For 14 films that contain tin, the electron affinity and surface energy were calculated with r2SCAN using VASP. The results are given below.

| crystal | crystal structure | film | electron affinity (eV) | surface energy (J/m²) |
|---|---|---|---|---|
| SnPb4Te3S2(11-20) | R-3m | 8.8 Å | 3.535 | 0.20 |
| Ge2SnO6(001) | C2/c | 10.6 Å | 5.712 | 1.48 |
| BeSnSb2(110) | I-42d | 14.9 Å | 4.573 | 0.70 |
| SnO2(001) | Fd-3m | 8.9 Å | 4.916 | 1.05 |
| GeSnTe2(010) | Cm | 8.6 Å | 3.989 | 0.23 |
| GeSn5C4(11-20) | R3m | 7.5 Å | 4.164 | 1.17 |
| ZnSnO3(0001) | R-3 | 9.4 Å | 4.328 | 0.57 |
| HfSnO4(100) | P2_1/m | 11.3 Å | 4.526 | 1.53 |
| SnPbTeSe(100) | P4/nmm | 4.4 Å | 3.460 | 0.18 |
| ZnSnSb2(110) | I-42d | 8.9 Å | 4.481 | 0.54 |
| BeCdSn2P4(100) | I-4 | 11.3 Å | 3.958 | 0.84 |
| ZnSn2O3(100) | C2/m | 4.4 Å | 3.797 | 0.63 |
| Mg2Sn(111) | antifluorite | 11.8 Å | 2.979 | 0.51 |
| CdSnO3(11-20) | R-3 | 8.2 Å | 5.377 | 1.30 |

In most cases, a higher surface energy goes with a larger electron affinity. The tendency does not hold for BeCdSn2P4(100) and ZnSnSb2(110). Although BeCdSn2P4(100) has the higher surface energy, 0.84 J/m² compared with 0.54 J/m², its electron affinity of 3.958 eV is smaller than the 4.481 eV of ZnSnSb2(110).

For the 3 crystals that contain tellurium, the mean surface energy is 0.20 J/m². For the remaining crystals it is 0.94 J/m². At 1.53 J/m², the surface energy of HfSnO4(100) is the highest in the set. That of SnPbTeSe(100), 0.18 J/m², is the lowest.